Formation energy, mean nearest-neighbour distance and band gap for a set of crystals of space group P4/mbm

Listed below are the calculated formation energy, mean nearest-neighbour distance and band gap of 10 crystals of space group P4/mbm. The calculations were done with PBE in Quantum ESPRESSO.

| crystal | formation energy (eV/atom) | mean nearest-neighbour distance (Å) | band gap (eV) |
|---|---|---|---|
| LiSc2Ga2 | -0.45 | 2.73 | 0.00 |
| CsGeI3 | -0.96 | 3.22 | 0.64 |
| CsSnI3 | -1.09 | 3.34 | 0.63 |
| CsPbI3 | -1.16 | 3.39 | 1.59 |
| KBaI3 | -1.74 | 3.50 | 3.30 |
| Cs3NiF5 | -2.37 | 2.36 | 1.26 |
| RbBF4 | -2.38 | 1.82 | 5.97 |
| K3TiF7 | -3.20 | 2.21 | 3.33 |
| Rb3TiF7 | -3.20 | 2.26 | 3.25 |
| RbScF4 | -3.60 | 2.20 | 6.11 |

- The largest mean nearest-neighbour distance in the table belongs to KBaI3, with 3.50 Å, and the smallest mean nearest-neighbour distance to RbBF4, with 1.82 Å.
- In most cases, a higher formation energy goes together with a larger mean nearest-neighbour distance.
- A comparison of LiSc2Ga2 with KBaI3 runs against this tendency: LiSc2Ga2 has a higher formation energy (-0.45 eV/atom against -1.74 eV/atom), and yet its mean nearest-neighbour distance, 2.73 Å, is smaller than the 3.50 Å of KBaI3.
- The series CsGeI3 3.22 Å, CsSnI3 3.34 Å, CsPbI3 3.39 Å differs in a single element, taken from successive rows of one group, and the mean nearest-neighbour distance grows steadily along it.